Fermi velocity and formation energy of crystals of two elements

Here are 8 crystals of two elements, each with its Fermi velocity and formation energy. The numbers come from calculations with GAM, run in VASP 6.6.1.

```
crystal	mean Fermi velocity (×10⁵ m/s)	formation energy (eV/atom)
NiSi2 (fluorite)	6.6	-0.507
TaPt (CsCl type)	3.9	-0.160
PtSi2 (fluorite)	6.8	-0.375
VPt (CsCl type)	2.7	-0.188
NbPt2 (I4/mmm)	3.9	-0.517
TiPt (CsCl type)	3.9	-0.589
PdSi2 (fluorite)	8.1	-0.127
NbPt (CsCl type)	3.8	-0.165
```

- The formation energy is highest for PdSi2 (-0.127 eV/atom) and lowest for TiPt (-0.589 eV/atom).
- Knowing the formation energy of a crystal here says little about its Fermi velocity.
- Moving one element down its group yields the series NiSi2 -0.507 eV/atom, PdSi2 -0.127 eV/atom, PtSi2 -0.375 eV/atom. The formation energy changes direction somewhere along it.
- The formation energy of NiSi2 is -0.507 eV/atom, and that of NbPt2 is -0.517 eV/atom. These are nearly the same. The Fermi velocity, 6.6 ×10⁵ m/s against 3.9 ×10⁵ m/s, is clearly not.